Computed substitution energy, change in volume per atom and distance to the site's neighbours of point defects in crystals that contain rubidium

This entry collects substitution energy, change in volume per atom and distance to the site's neighbours of 9 point defects in crystals that contain rubidium, each obtained with PET-OMat-S+D3(BJ) in UPET.

\begin{tabular}{lrrrrr}
\hline
crystal & crystal structure & defect & substitution energy (eV) & change in volume (\%) & mean distance to neighbours (Å) \\
\hline
RbKAs2F12 & P-1 & Si-doped, cell of 32 atoms & -2.64 & -1.202 & 1.71 \\
RbLi2H3 & P-3m1 & Zn-doped, cell of 24 atoms & 1.89 & 2.139 & 2.14 \\
RbNaH2O2 & Pm & Ag-doped, cell of 36 atoms & 2.01 & -4.157 & 2.20 \\
Rb2AgMoCl6 & Fm-3m & Se-doped, cell of 30 atoms & 2.05 & 0.403 & 2.48 \\
CsRb3H4 & Pm-3m & Ba-doped, cell of 32 atoms & -0.39 & -1.573 & 2.72 \\
RbCdF3 & cubic perovskite & K-doped, cell of 40 atoms & 0.12 & -0.280 & 3.13 \\
RbK2Cl3 & I4/mmm & Br-doped, cell of 30 atoms & 0.51 & 1.085 & 3.28 \\
RbKIBr & P4/mmm & Se-doped, cell of 32 atoms & 2.20 & -0.723 & 3.28 \\
RbAu & CsCl type & Cd-doped, cell of 32 atoms & 0.46 & 1.217 & 3.68 \\
\hline
\end{tabular}

In this set, distances to the site's neighbours and substitution energies vary without any clear connection. The substitution energy of Se-doped RbKIBr, 2.20 eV, is the highest substitution energy listed, while that of Si-doped RbKAs2F12, -2.64 eV, is the lowest substitution energy.

Only neutral defects are considered. The pure elements serve as the source and sink for added or removed atoms.